### Densities of states near the Fermi level across crystals of space group P4_2/mnm

This table covers 6 crystals of space group P4_2/mnm. Its columns give the densities of states near the Fermi level, computed with PBE using Quantum ESPRESSO 7.5. Before these calculations, the crystal structures had been relaxed. The method for that was PBEsol. The mean atomic mass is the exception among the columns. It follows from the formula alone.

| crystal | mean atomic mass (u) | DOS within 0.2 eV of the Fermi level (states/eV per atom) |
|---|---|---|
| VO2 | 28 | 0.49 |
| FeF2 | 31 | 0.47 |
| CuF2 | 34 | 0.43 |
| BiO2 | 80 | 0.38 |
| MoO2 | 43 | 0.37 |
| WO2 | 72 | 0.25 |

Now compare the density of states near the Fermi level with the mean atomic mass. Crystals whose density of states near the Fermi level is higher mostly have a lower mean atomic mass. This is a tendency, not a strict rule. Not every pair follows this. For BiO2, the density of states near the Fermi level is 0.38 states/eV per atom, above the 0.37 states/eV per atom of MoO2. But the mean atomic mass of BiO2 is 80 u, which is higher than the 43 u of MoO2. VO2 has the highest density of states near the Fermi level here, 0.49 states/eV per atom. WO2 has the lowest, 0.25 states/eV per atom.